## Results for crystals that contain zirconium: mean nearest-neighbour distance and density

We calculated the mean nearest-neighbour distance and density of 18 crystals that contain zirconium with CHGNet 0.3.0 in the chgnet package and give the results in the table. Unlike the other columns, the mean atomic mass comes from the formula, not from the calculations.

| crystal | mean nearest-neighbour distance (Å) | mean atomic mass (u) | density (g/cm³) |
|---|---|---|---|
| ZrSi3O8 (Fmm2) | 1.6510 | 25 | 2.01 |
| ZrTi2NbO8 (C2/m) | 2.0147 | 34 | 4.79 |
| ZrSiO4 (Cmmm) | 1.8585 | 31 | 4.81 |
| SrZrO3 (P4mm) | 2.1881 | 45 | 5.05 |
| Sr2ZrMnO6 (P4/mmm) | 2.1331 | 42 | 5.20 |
| SrZrO3 (Cmcm) | 2.2180 | 45 | 5.23 |
| Zr3TiO8 (I-42m) | 2.0032 | 37 | 5.43 |
| BaSrZrTiO6 (F-43m) | 2.1852 | 46 | 5.52 |
| ZrTi4N5 (I4/m) | 2.1078 | 35 | 5.77 |
| ZrHfTi2O8 (P-1) | 1.9934 | 41 | 5.79 |
| ZrTi3N4 (Cmmm) | 2.1466 | 36 | 5.85 |
| ZrC2 (P6/mmm) | 2.0694 | 38 | 6.43 |
| BaSrZrHfO6 (F-43m) | 2.2658 | 59 | 6.62 |
| ZrMoSiN (R3m) | 2.2969 | 57 | 6.80 |
| Zr2HfGeO8 (Pmm2) | 2.0202 | 47 | 6.85 |
| ZrPbN2 (P4/nmm) | 2.1438 | 82 | 7.98 |
| ZrWSiN (R3m) | 2.3090 | 79 | 9.34 |
| ZrHfCN (R3m) | 2.2986 | 74 | 9.91 |

No crystal here has a mean nearest-neighbour distance above that of ZrWSiN, which is 2.3090 Å, and none has one below that of ZrSi3O8, which is 1.6510 Å. Crystals with a higher mean atomic mass mostly have a larger mean nearest-neighbour distance as well, though not in every case. Compare Zr2HfGeO8 and ZrTi3N4: the mean atomic mass is 47 u for Zr2HfGeO8 and 36 u for ZrTi3N4, while the mean nearest-neighbour distance is 2.0202 Å and 2.1466 Å. So here the higher mean atomic mass goes with the smaller mean nearest-neighbour distance. Whether every crystal listed here can actually be made is not something these calculations tell us. Some are known only on paper.